### Calculated distance to the site's neighbours and density of states near the Fermi level of carbon-doped crystals

Here we give the distance to the site's neighbours and density of states near the Fermi level of 14 carbon-doped crystals. The values come from PBEsol calculations in Quantum ESPRESSO 7.5.

| crystal | crystal structure | defect | mean distance to neighbours (Å) | DOS within 0.4 eV of the Fermi level (states/eV per atom) |
|---|---|---|---|---|
| V2N | P-31m | C-doped, cell of 27 atoms | 1.987 | 0.56 |
| AlGaAsN | P3m1 | C-doped, cell of 36 atoms | 2.032 | 0.12 |
| Ge | diamond | C-doped, cell of 32 atoms | 2.076 | 0.05 |
| TiN | rock salt | C-doped, cell of 32 atoms | 2.090 | 0.40 |
| Ti3CrN4 | P4/mmm | C-doped, cell of 32 atoms | 2.094 | 0.43 |
| Ti3InN4 | Pm-3m | C-doped, cell of 32 atoms | 2.130 | 0.43 |
| Hf2Ti3N5 | C2/m | C-doped, cell of 30 atoms | 2.146 | 0.38 |
| MoN | P6_3/mmc | C-doped, cell of 32 atoms | 2.148 | 0.39 |
| Ti2TaWN4 | P3m1 | C-doped, cell of 32 atoms | 2.170 | 0.42 |
| TaNb3N4 | P-6m2 | C-doped, cell of 32 atoms | 2.186 | 0.23 |
| HfNbN2 | P-6m2 | C-doped, cell of 36 atoms | 2.215 | 0.35 |
| SiSn7 | P-43m | C-doped, cell of 32 atoms | 2.277 | 0.13 |
| Zr2N | P4_2/mnm | C-doped, cell of 24 atoms | 2.278 | 0.53 |
| ZrN | NiAs type | C-doped, +0.8% biaxial strain in the (0001) plane, cell of 36 atoms | 2.285 | 0.26 |

In this table, the density of states near the Fermi level and the distance to the site's neighbours show no clear relation. C-doped ZrN has the largest distance to the site's neighbours in the table, 2.285 Å. C-doped V2N has the smallest, 1.987 Å.